**Table of elastic constant C12, formation energy and shear modulus, crystals of space group P3m1 that contain carbon**

The table lists the elastic constant C12, formation energy and shear modulus of 10 crystals of space group P3m1 that contain carbon. All values were calculated with PBE in the unnamed plane-wave code.

```
crystal,C12 (GPa),formation energy (eV/atom),shear modulus (GPa)
Ge2Sn3C,36.7,0.48,31.2
Si2Ge2PbC,52.1,0.34,15.8
Si5C,50.7,0.27,62.2
Ge11C,44.2,0.25,44.0
WSi3C4,121.9,0.01,146.4
Si5SnC6,95.4,0.00,154.8
HfSiC2,92.9,-0.13,48.3
Si4GeC5,95.6,-0.13,176.5
Si5GeC6,101.9,-0.15,177.9
TiSi5C6,103.0,-0.21,97.7
```

The formation energy is highest for Ge2Sn3C and lowest for TiSi5C6. The two values are 0.48 eV/atom and −0.21 eV/atom. A higher elastic constant C12 usually goes with a lower formation energy in this table. Compare WSi3C4 and HfSiC2. WSi3C4 has the higher elastic constant C12, 121.9 GPa against 92.9 GPa. Its formation energy, 0.01 eV/atom, is still higher than the −0.13 eV/atom of HfSiC2.